Formation energy and mean nearest-neighbour distance for crystals that contain tin

Using CP2K with PBE, we calculated the formation energy and mean nearest-neighbour distance of 12 crystals that contain tin, and the results are collected in the table. The mean atomic mass needs no calculation beyond the formula itself.

```
crystal,structure,formation energy (eV/atom),mean nearest-neighbour distance (Å),mean atomic mass (u)
Ba4Ti3SnO12,R3m,-2.846,2.106,50
HfSnPb2O6,Amm2,-1.942,2.150,81
SnO2,Cc,-1.093,1.972,50
ZrSnTeS3,P2_1,-0.676,2.496,72
Ti2Ni2SiSn,Pmn2_1,-0.525,2.435,60
Li2SnPb,Heusler,-0.282,3.073,85
SnBi2Se2S,Imm2,-0.226,3.007,121
Si5Ge5SnC,Cm,0.155,2.273,53
AlSn,P6_3/mmc,0.308,2.701,73
Si2Ge3Sn2C,Pmm2,0.312,2.273,65
Si3Ge3SnC,R3m,0.334,2.209,54
TiMoSnC,Pmm2,0.764,2.221,69
```

Among all entries, Li2SnPb shows the largest mean nearest-neighbour distance (3.073 Å) and SnO2 the smallest (1.972 Å). Across the table, mean nearest-neighbour distance mostly increases along with mean atomic mass, so a higher mean atomic mass tends to mean a larger mean nearest-neighbour distance. Consider HfSnPb2O6 and Ti2Ni2SiSn. Although the mean atomic mass of HfSnPb2O6 is higher (81 u against 60 u), its mean nearest-neighbour distance is smaller: 2.150 Å against 2.435 Å.